## Table of density, volume per atom and formation energy for crystals of space group Fm-3m

The data cover 15 crystals of space group Fm-3m. Their density, volume per atom and formation energy were computed in UPET 0.3.1 at the PET-OMat-S level.

| crystal | density (g/cm³) | volume per atom (Å³) | formation energy (eV/atom) |
|---|---|---|---|
| Cs3Sb | 4.24 | 51.0 | -0.343 |
| CsTlCl3 | 4.05 | 36.3 | -1.502 |
| Cs2SnCl6 | 3.19 | 34.6 | -1.721 |
| Rb2TiCl6 | 2.66 | 29.9 | -2.003 |
| Ba3WS6 | 4.43 | 29.6 | -1.227 |
| In3Bi | 7.85 | 29.3 | 0.028 |
| ZnPb3 | 9.84 | 29.0 | 0.128 |
| Ag2PtCl6 | 4.78 | 24.1 | -0.503 |
| Li6VBr8 | 3.64 | 22.3 | -1.522 |
| InAu3 | 15.50 | 18.9 | -0.105 |
| Zr2Ga6C | 6.80 | 16.6 | 0.110 |
| Fe3Sn | 8.76 | 13.6 | 0.075 |
| Cu3Ir | 12.55 | 12.7 | 0.179 |
| FeNi3 | 8.65 | 11.1 | 0.035 |
| Mn3Si | 7.22 | 11.1 | -0.375 |

- InAu3 has the highest density, with 15.50 g/cm³. Rb2TiCl6 has the lowest, with 2.66 g/cm³.
- As a rule, a higher density comes with a higher formation energy. The trend is clear but not strict.
- InAu3 and Zr2Ga6C form an exception. The density of InAu3 is 15.50 g/cm³, against 6.80 g/cm³ for Zr2Ga6C. The formation energy of InAu3 is -0.105 eV/atom, which is lower than the 0.110 eV/atom of Zr2Ga6C.
- Among the crystals, 4 contain chlorine. Their mean density is 3.67 g/cm³, against 8.13 g/cm³ for the rest.